Crystals that contain phosphorus: density and band gap

Here are 9 crystals that contain phosphorus, each with its density and band gap. The numbers come from calculations with r2SCAN+rVV10, run in the unnamed code. Computing a crystal's properties does not show that it can be made. Several of these crystals exist only on paper.

| crystal | density (g/cm³) | band gap (eV) |
|---|---|---|
| GaAu5P (P4/mmm) | 14.69 | 0.0 |
| AlGa5P6 (R3) | 3.85 | 1.8 |
| GaPd5P (P4/mmm) | 10.29 | 0.0 |
| SiPS3 (Pc) | 2.21 | 1.8 |
| Ta2PtP3F3 (Cm) | 8.09 | 0.6 |
| Ta2NiP3F3 (Cm) | 6.54 | 0.2 |
| YPO4 (I4_1/amd) | 4.29 | 6.6 |
| PTeH2C8F3 (P-1) | 2.64 | 1.2 |
| Al2In4As5P (P3m1) | 4.93 | 0.9 |

As a rule, the band gap is smaller where the density is higher. YPO4 and PTeH2C8F3 break the pattern. The density of YPO4, 4.29 g/cm³, is higher than the 2.64 g/cm³ of PTeH2C8F3. Even so, its band gap is larger: 6.6 eV against 1.2 eV.